I calculated the minimum direct gaps of 14 crystals that contain lead with AM05, using Quantum ESPRESSO, and the values are collected below. All structures come from an earlier relaxation with PBE. Only the mean atomic mass is not a calculated quantity here, since it follows from the formula.

| crystal | structure | mean atomic mass (u) | minimum direct gap (eV) |
|---|---|---|---|
| PbSO4 | Pmn2_1 | 50.54 | 4.08 |
| ZrTiPb2O6 | Pmm2 | 64.95 | 2.39 |
| La2GePbO6 | I4/m | 65.36 | 2.12 |
| TiSnPb2O6 | P4/mmm | 67.70 | 1.90 |
| BaSn2PbO6 | P4/mmm | 67.79 | 1.28 |
| PbZrO3 | P4mm | 69.28 | 2.66 |
| La2SnPbO6 | I4/m | 69.97 | 1.61 |
| HfSnPb2O6 | P4/mmm | 80.76 | 2.32 |
| HfPbO3 | P4mm | 86.74 | 2.63 |
| Pb7Se5S2 | Immm | 136.38 | 0.41 |
| Pb4TeSe2S | Pm | 143.30 | 1.09 |
| CsPbI3 | cubic perovskite | 144.16 | 1.46 |
| SnPbTe2 | R-3m | 145.28 | 0.38 |
| Pb2TeSe | P4/mmm | 155.24 | 0.20 |

In general, where the mean atomic mass is higher, the minimum direct gap tends to be smaller. This does not hold for HfPbO3 and TiSnPb2O6. With 86.74 u against 67.70 u, HfPbO3 has the higher mean atomic mass, yet its minimum direct gap is larger: 2.63 eV against 1.90 eV. Of all entries, PbSO4 shows the largest minimum direct gap, at 4.08 eV, while the smallest minimum direct gap belongs to Pb2TeSe, at 0.20 eV. Taking the 9 crystals that contain oxygen separately, I get a mean minimum direct gap of 2.33 eV. The other crystals average 0.71 eV.